### Results for scandium-doped crystals: substitution energy, distance to the site's neighbours and density of states near the Fermi level

Calculations with PBE in the unnamed plane-wave code give the substitution energy, distance to the site's neighbours and density of states near the Fermi level for each of the 9 scandium-doped crystals in the table.

| crystal | crystal structure | defect | substitution energy (eV) | mean distance to neighbours (Å) | DOS within 0.4 eV of the Fermi level (states/eV per atom) |
|---|---|---|---|---|---|
| Ti | Cmmm | Sc-doped, +3% biaxial strain in the (10-10) plane, cell of 36 atoms | 0.1 | 3.0567 | 1.21 |
| TiNbGe4 | Amm2 | Sc-doped, cell of 30 atoms | −0.7 | 2.8388 | 0.49 |
| ZrWMo2Si4 | Pmm2 | Sc-doped, cell of 32 atoms | −1.1 | 2.6948 | 0.47 |
| ZrTi3Si4 | Pm | Sc-doped, −2.4% biaxial strain in the (100) plane, cell of 32 atoms | 0.3 | 2.6829 | 0.40 |
| Ti2CoNiSi8 | Cmmm | Sc-doped, cell of 24 atoms | 0.2 | 2.7278 | 0.38 |
| Zr2HfTiSi4 | Pm | Sc-doped, cell of 32 atoms | 0.3 | 2.7287 | 0.36 |
| HfTi2WO8 | Cmm2 | Sc-doped, cell of 24 atoms | −1.6 | 2.1224 | 0.33 |
| HfN | rock salt | Sc-doped, cell of 54 atoms | −0.9 | 2.2727 | 0.28 |
| ZrHf3C4 | Pmmm | Sc-doped, cell of 32 atoms | 0.9 | 2.3468 | 0.16 |

The highest density of states near the Fermi level belongs to Sc-doped Ti, at 1.21 states/eV per atom. The lowest density of states near the Fermi level belongs to Sc-doped ZrHf3C4, at 0.16 states/eV per atom. There is a general trend in the table. When the density of states near the Fermi level is higher, the distance to the site's neighbours is in most cases larger as well.

An exception can be seen in Sc-doped ZrWMo2Si4 and Sc-doped Zr2HfTiSi4. With a density of states near the Fermi level of 0.47 states/eV per atom against 0.36 states/eV per atom, Sc-doped ZrWMo2Si4 has the higher density of states near the Fermi level, and still its distance to the site's neighbours is smaller: 2.6948 Å against 2.7287 Å for Sc-doped Zr2HfTiSi4. If we take only the 4 crystals that contain hafnium, the mean density of states near the Fermi level is 0.28 states/eV per atom. The crystals outside this group give a mean of 0.59 states/eV per atom.

We consider neutral defects only, and the energies assume that atoms are exchanged with the pure elements.